**Density and minimum direct gap for a set of crystals of three elements**

For 10 crystals of three elements, the density and minimum direct gap were calculated with r2SCAN, using the unnamed plane-wave code, and are given in the following table.

```
crystal  structure  density (g/cm³)  minimum direct gap (eV)
AgGaS2        R-3m              4.9                    1.702
SiGeO4       P-6m2              2.4                    5.026
ZnGeO2        R-3m              6.2                    0.922
InCu7O4       C2/m              6.1                    0.695
Ga2InN3       C222              6.5                    1.081
TiWO5       Pmn2_1              5.6                    2.142
MgZn4S5        R3m              3.7                    2.829
KAsF6          R-3              3.4                    6.536
ScCuTe2      I-42d              5.0                    1.314
MgHgS2        P3m1              4.9                    1.164
```

A larger minimum direct gap goes, as a rule, with a lower density. A counterexample is provided by TiWO5 and MgHgS2. The minimum direct gap is 2.142 eV for TiWO5 and 1.164 eV for MgHgS2, so that of TiWO5 is larger. The density is 5.6 g/cm³ for TiWO5 and 4.9 g/cm³ for MgHgS2, so that of TiWO5 is higher. Of all crystals listed, Ga2InN3 has the highest density (6.5 g/cm³) and SiGeO4 the lowest (2.4 g/cm³).